**Table of maximum gap near the Fermi level and distance to the site's neighbours for bromine-doped crystals**

The table below lists the maximum gap near the Fermi level and distance to the site's neighbours of 14 bromine-doped crystals. All values were calculated with PBEsol in the unnamed code.

| crystal | crystal structure | defect | max. gap near the Fermi level (eV) | mean distance to neighbours (Å) |
|---|---|---|---|---|
| CuCSN | R3m | Br-doped, cell of 32 atoms | 1.08 | 1.79 |
| MoS2 | – | Br-doped, sheet, cell of 36 atoms | 1.62 | 2.62 |
| Ga2CdS4 | I-4 | Br-doped, cell of 35 atoms | 2.01 | 2.65 |
| CdGeP2 | I-42d | Br-doped, cell of 32 atoms | 0.37 | 2.78 |
| ZnHgS2 | P6_3mc | Br-doped, cell of 32 atoms | 0.30 | 2.79 |
| In2SeS | – | Br-doped, sheet, cell of 36 atoms | 1.59 | 2.81 |
| ZnTe | P6_422 | Br-doped, cell of 24 atoms | 0.55 | 2.81 |
| ZnCd5Se2S4 | Cm | Br-doped, cell of 24 atoms | 0.81 | 2.82 |
| In2TeSe | – | Br-doped, sheet, cell of 36 atoms | 1.24 | 2.83 |
| CdAg2SnSe2S2 | Fmm2 | Br-doped, cell of 32 atoms | 0.28 | 2.86 |
| Y2Te2Se | – | Br-doped, sheet, cell of 35 atoms | 0.67 | 2.88 |
| NaSbSe2 | R-3m | Br-doped, cell of 64 atoms | 0.56 | 3.04 |
| BaTe | CsCl type | Br-doped, cell of 32 atoms | 0.73 | 3.65 |
| Th2SeN2 | I4/mmm | Br-doped, cell of 25 atoms | 1.79 | 3.70 |

Within this set, knowing the distance to the site's neighbours of a crystal says little about its maximum gap near the Fermi level. The distance to the site's neighbours is largest for Br-doped Th2SeN2 (3.70 Å). It is smallest for Br-doped CuCSN (1.79 Å). With a distance to the site's neighbours of 2.79 Å, Br-doped ZnHgS2 is close to Br-doped In2SeS at 2.81 Å. Its maximum gap near the Fermi level of 0.30 eV, however, lies well apart from the 1.59 eV of Br-doped In2SeS.